Volume per atom and density of crystals of space group Amm2

Table entries give the volume per atom and density for 11 crystals of space group Amm2. These values come from optB88-vdW calculations carried out in VASP. The column of mean atomic masses is derived from the formula, not from the calculations.

| crystal | volume per atom (Å³) | density (g/cm³) | mean atomic mass (u) |
|---|---|---|---|
| V3B2C | 9.853 | 5.237 | 31.08 |
| Mo3B2C | 11.083 | 8.027 | 53.58 |
| MnNi | 11.215 | 8.412 | 56.82 |
| Ta3B2C | 12.156 | 13.124 | 96.08 |
| Nb3B2C | 12.337 | 7.007 | 52.06 |
| Ti3CoPd2Ge3 | 15.222 | 7.676 | 70.36 |
| Ti3Al4Mo3 | 15.847 | 5.652 | 53.94 |
| AlBAsN | 16.531 | 3.182 | 31.68 |
| GaBAsN | 16.857 | 4.173 | 42.37 |
| InBAsN | 19.966 | 4.461 | 53.64 |
| InAgBrCl | 27.638 | 5.078 | 84.51 |

The volume per atom and the density tend to move in opposite directions. The tendency does not hold for Ta3B2C and V3B2C: Ta3B2C has the larger volume per atom, 12.156 Å³ against 9.853 Å³, but a higher density, 13.124 g/cm³ against 5.237 g/cm³. The larger volume per atom of Ta3B2C would, taken alone, make it less dense than V3B2C. Its atoms, however, are heavier on average. The mean atomic mass is 96.08 u for Ta3B2C and 31.08 u for V3B2C. Since density is mean atomic mass over volume per atom, this difference decides the outcome. The tendency is broken once more by InAgBrCl in comparison with AlBAsN. Of the two, InAgBrCl shows the larger volume per atom, 27.638 Å³ as opposed to 16.531 Å³. Its density of 5.078 g/cm³ is higher than that of AlBAsN, which is 3.182 g/cm³. Density is the mean atomic mass divided by the volume per atom. In InAgBrCl, the atoms take up more room than in AlBAsN. They are also heavier on average, with 84.51 u against 31.68 u. The gain in mass is larger than the gain in volume, so InAgBrCl is the denser of the two. With volumes per atom of 12.156 Å³ and 12.337 Å³, Ta3B2C and Nb3B2C are close in volume per atom. In density they are far apart, at 13.124 g/cm³ and 7.007 g/cm³. Averaged over the 4 crystals that contain carbon, the volume per atom is 11.357 Å³. The remaining crystals average 17.611 Å³. The volume per atom ranges from 9.853 Å³ for V3B2C to 27.638 Å³ for InAgBrCl.